I calculated the formation energy, lattice parameter a and net spin moment per atom of 8 crystals with the spinel structure that contain oxygen with PBE, using VASP, and the values are collected below.

```
crystal  formation energy (eV/atom)   a (Å)  net moment per atom (μB)
LiV2O4                        -2.35  8.2676                       0.4
Cr2CuO4                       -1.63  8.3714                       0.7
MgCu2O4                       -1.03  8.4222                       0.6
MgNi2O4                       -1.33  8.2903                       0.3
Cu2SnO4                       -0.83  8.7064                       0.3
Al2CoO4                       -2.38  8.1658                       0.0
Al2CuO4                       -2.27  8.1676                       0.1
GeFe2O4                       -1.27  8.4527                       1.1
```

At the top of the range in lattice parameter a is Cu2SnO4 with 8.7064 Å, at the bottom Al2CoO4 with 8.1658 Å. The formation energy and the lattice parameter a tend to go together: a higher formation energy mostly comes with a larger lattice parameter a. MgCu2O4 and GeFe2O4 go against this. MgCu2O4 has the higher formation energy of the two (-1.03 eV/atom against -1.27 eV/atom), but its lattice parameter a of 8.4222 Å is smaller than the 8.4527 Å of GeFe2O4.